## Computed elastic constant C12 and lattice parameter c for crystals of space group P6_3/mcm

The elastic constant C12 and lattice parameter c of 7 crystals of space group P6_3/mcm were calculated with r2SCAN in the unnamed plane-wave code, and the results are collected in the following table.

```
crystal  C12 (GPa)   c (Å)
Th5Sn3          66  6.4817
Ba3P             5  8.0953
Ba3C             5  7.3197
Ba3O             9  6.9112
Zr5Sn3         101  5.7998
Lu5Sn3          51  6.3601
Ba3N             7  7.0332
```

Lattice parameter c and elastic constant C12 are negatively correlated in this set: crystals whose lattice parameter c is larger mostly have a lower elastic constant C12. Th5Sn3 and Lu5Sn3 run counter to this tendency. With 6.4817 Å, Th5Sn3 has a larger lattice parameter c than Lu5Sn3 with 6.3601 Å, but a higher elastic constant C12: 66 GPa compared with 51 GPa. Averaged over the 3 crystals that contain tin, the elastic constant C12 is 73 GPa. For the remaining crystals the mean is 6 GPa.